Using VASP with r2SCAN, volume per atom and density were calculated for 8 crystals that contain potassium. The table gives the results.

| crystal | structure | volume per atom (Å³) | density (g/cm³) |
|---|---|---|---|
| K2CuPbBr6 | Fm-3m | 32.47 | 4.24 |
| K3Sr | Cu3Au type | 70.49 | 1.21 |
| K2Se | antifluorite | 37.82 | 2.30 |
| CsKPbH6O6 | R3 | 12.04 | 4.43 |
| KZn2 | cubic Laves | 23.50 | 4.00 |
| K5CuS3 | P-62m | 31.71 | 2.07 |
| K2ZrWO6 | P4/mmm | 13.32 | 5.60 |
| KNb4O5F | P4/mmm | 13.18 | 5.84 |

In general, the density falls as the volume per atom rises, with a few departures. Compare K2CuPbBr6 with KZn2. The volume per atom of K2CuPbBr6 is 32.47 Å³, that of KZn2 23.50 Å³, and yet the density of K2CuPbBr6 (4.24 g/cm³) is higher than that of KZn2 (4.00 g/cm³). Heavier atoms on average (82.8 u against 56.6 u) make K2CuPbBr6 denser than KZn2, even though each atom in K2CuPbBr6 takes up more room. That follows from density being mean atomic mass divided by volume per atom. The 3 crystals that contain oxygen have a mean volume per atom of 12.85 Å³. The others average 39.20 Å³. At 70.49 Å³, the volume per atom of K3Sr is the largest in the set, while CsKPbH6O6 sits at the bottom with 12.04 Å³.